### Calculated net spin moments per atom for crystals that contain tin

Here are 7 crystals that contain tin with their net spin moments per atom. The values come from LDA calculations run in CP2K 2026.2. The geometries used here were relaxed with PBEsol first. The mean atomic mass is simply taken from each formula and isn't part of the calculated results.

```json
[
  {"crystal": "Fe2SiSn", "structure": "P-6m2", "net moment per atom (μB)": 0.57, "mean atomic mass (u)": 65},
  {"crystal": "Na2FeSnS4", "structure": "I-42m", "net moment per atom (μB)": 0.00, "mean atomic mass (u)": 44},
  {"crystal": "La2NiSnO6", "structure": "P4/mmm", "net moment per atom (μB)": 0.07, "mean atomic mass (u)": 55},
  {"crystal": "FeCuSn2O6", "structure": "R3", "net moment per atom (μB)": 0.50, "mean atomic mass (u)": 45},
  {"crystal": "MnSnO3", "structure": "R-3", "net moment per atom (μB)": 0.00, "mean atomic mass (u)": 44},
  {"crystal": "AlFe2Sn", "structure": "Heusler", "net moment per atom (μB)": 0.10, "mean atomic mass (u)": 64},
  {"crystal": "Fe4Ge7Sn", "structure": "Amm2", "net moment per atom (μB)": 0.42, "mean atomic mass (u)": 71}
]
```

- Crystals with a higher mean atomic mass mostly have a larger net spin moment per atom as well, though not in every case.
- AlFe2Sn and FeCuSn2O6 go against this. AlFe2Sn has the higher mean atomic mass of the two (64 u against 45 u), yet its net spin moment per atom is smaller: 0.10 μB against 0.50 μB.
- With mean atomic mass values of 65 u and 64 u, Fe2SiSn and AlFe2Sn are almost level. Their net spin moment per atom is not, at 0.57 μB for Fe2SiSn and 0.10 μB for AlFe2Sn.